Effective electron mass and formation energy across crystals of three elements

Calculated values of effective electron mass and formation energy for 7 crystals of three elements follow. All runs used PBE in VASP 6.6.1.

| crystal | structure | electron mass (mₑ) | formation energy (eV/atom) |
|---|---|---|---|
| GaIn5P6 | P31m | 0.053 | -0.25 |
| TeSeO6 | P2_1/c | 0.671 | -0.45 |
| Al8P7N | R3m | 0.320 | -0.59 |
| BaSeO4 | F-43m | 0.443 | -1.50 |
| TaCuO3 | R-3c | 0.580 | -2.02 |
| RbNiF3 | cubic perovskite | 2.317 | -2.18 |
| CaTa2O6 | P4_2/mnm | 2.048 | -2.97 |

The formation energy is highest for GaIn5P6 (-0.25 eV/atom) and lowest for CaTa2O6 (-2.97 eV/atom). Where the effective electron mass is larger, the formation energy is mostly lower. One exception: TeSeO6 has a larger effective electron mass than BaSeO4 (0.671 mₑ against 0.443 mₑ), while its formation energy is higher (-0.45 eV/atom against -1.50 eV/atom).